**Work function and density of states near the Fermi level of films that contain titanium**

We calculate the work function and density of states near the Fermi level of 7 films that contain titanium with r2SCAN, using the unnamed plane-wave code, and collect the results in the table below. Before these calculations, the crystal structures are relaxed with LDA.

```
crystal          crystal structure    film  work function (eV)  DOS within 0.2 eV of the Fermi level (states/eV per atom)
TiAg(110)                   P4/nmm   4.0 Å                3.89                                                        1.2
Ti5WC6(100)                   C2/m  12.8 Å                3.96                                                        0.2
TiVO4(010)                    Cmmm   9.7 Å                5.37                                                        0.3
Ti6C5N(010)                   C2/m  13.5 Å                3.96                                                        0.3
Ti2CoCu(010)                P2_1/m   6.0 Å                3.45                                                        0.8
TiCoNiSi6(100)                I4mm   7.2 Å                4.76                                                        0.3
HfTiTaN3(11-20)               P3m1   4.6 Å                3.65                                                        0.5
```

Of all crystals listed, TiAg(110) shows the highest density of states near the Fermi level, at 1.2 states/eV per atom, while Ti5WC6(100) shows the lowest, at 0.2 states/eV per atom. In most cases, the crystal with the higher density of states near the Fermi level has the smaller work function. The tendency does not hold for TiVO4(010) and Ti5WC6(100). With a density of states near the Fermi level of 0.3 states/eV per atom, TiVO4(010) exceeds Ti5WC6(100) (0.2 states/eV per atom) in this respect, but its work function of 5.37 eV is larger than that of Ti5WC6(100), which is 3.96 eV.